Change in volume per atom and distance to the site's neighbours of point defects in crystals that contain molybdenum

For 14 point defects in crystals that contain molybdenum, change in volume per atom and distance to the site's neighbours were computed using CHGNet 0.3.0+D3(BJ) in the chgnet package, and the results are collected below.

| crystal | crystal structure | defect | change in volume (%) | mean distance to neighbours (Å) |
|---|---|---|---|---|
| Mo2TeSeS2 | P3m1 | Bi-doped, cell of 24 atoms | −0.88 | 2.9769 |
| WMoSe3S | P3m1 | V-doped, cell of 24 atoms | −0.79 | 2.4854 |
| WMoSe4 | P-6m2 | P-doped, cell of 24 atoms | −0.56 | 2.4446 |
| W3MoSeS7 | P3m1 | Sb-doped, cell of 48 atoms | −0.50 | 2.8145 |
| MoS2 | P6_3/mmc | 25% Cu | −0.44 | 2.3439 |
| WMo3Se3S5 | Pm | Re-doped, cell of 24 atoms | −0.28 | 2.4308 |
| MoSeS | P-3m1 | As-doped, cell of 36 atoms | −0.16 | 2.5151 |
| WMo3Se8 | P-6m2 | Nb-doped, cell of 36 atoms | 0.32 | 2.5705 |
| MoTeS | P-3m1 | 12.5% I, −0.8% biaxial strain in the (0001) plane | 0.34 | 2.7341 |
| WMoSeS3 | P3m1 | 16.7% Cl | 0.86 | 2.5048 |
| WMo3S8 | Cm | Sc-doped, cell of 48 atoms | 0.97 | 2.5045 |
| WMoS4 | P-6m2 | 25% Cl | 1.07 | 2.4901 |
| Mo3TeSe4S | Cm | I-doped, cell of 27 atoms | 2.84 | 2.6754 |
| Mo2SeS3 | Imm2 | In-doped, cell of 24 atoms | 3.06 | 2.6204 |

Plotted against each other, change in volume per atom and distance to the site's neighbours show no clear pattern for these crystals. The 3 crystals that contain tellurium have a mean distance to the site's neighbours of 2.7955 Å. The others average 2.5204 Å.